# Electron affinity, ionisation energy and band gap of films with (11-20) faces

Using Quantum ESPRESSO and PBE, the electron affinity, ionisation energy and band gap were calculated for 10 films with (11-20) faces, as listed in the table below. The structures used here come from an earlier relaxation with PBEsol.

```
crystal          crystal structure                    film  electron affinity (eV)  ionisation energy (eV)  band gap (eV)
Cs2HF(11-20)                  R-3m                   8.6 Å                     0.8                     3.1           2.30
CsKBr2(11-20)                    –  7 Å, Cs at the surface                     1.6                     5.4           3.84
Y2O3(11-20)                  P-3m1                   5.5 Å                     1.7                     3.8           2.12
MgO(11-20)                P6_3/mmc                  10.5 Å                     2.2                     5.2           3.09
Y2SeC(11-20)                  R-3m                   7.4 Å                     2.5                     3.3           0.78
LiYS2(11-20)                  R-3m                   7.7 Å                     2.8                     5.0           2.22
HfSiC2(11-20)                  R3m                   9.8 Å                     2.9                     3.7           0.83
CaZn2Sb2(11-20)              P-3m1                   8.8 Å                     3.2                     4.0           0.74
AlAs(11-20)               wurtzite                  16.0 Å                     3.8                     5.3           1.49
In2SbP(11-20)                  R3m                   8.8 Å                     3.9                     4.8           0.94
```

A larger electron affinity tends to come with a smaller band gap in this table. AlAs(11-20) and Y2SeC(11-20) go against this: AlAs(11-20) has an electron affinity of 3.8 eV and Y2SeC(11-20) one of 2.5 eV, but the band gap is 1.49 eV for AlAs(11-20) and 0.78 eV for Y2SeC(11-20), so that of AlAs(11-20) is larger. CsKBr2(11-20) has the largest band gap in the table, at 3.84 eV, and CaZn2Sb2(11-20) the smallest, at 0.74 eV.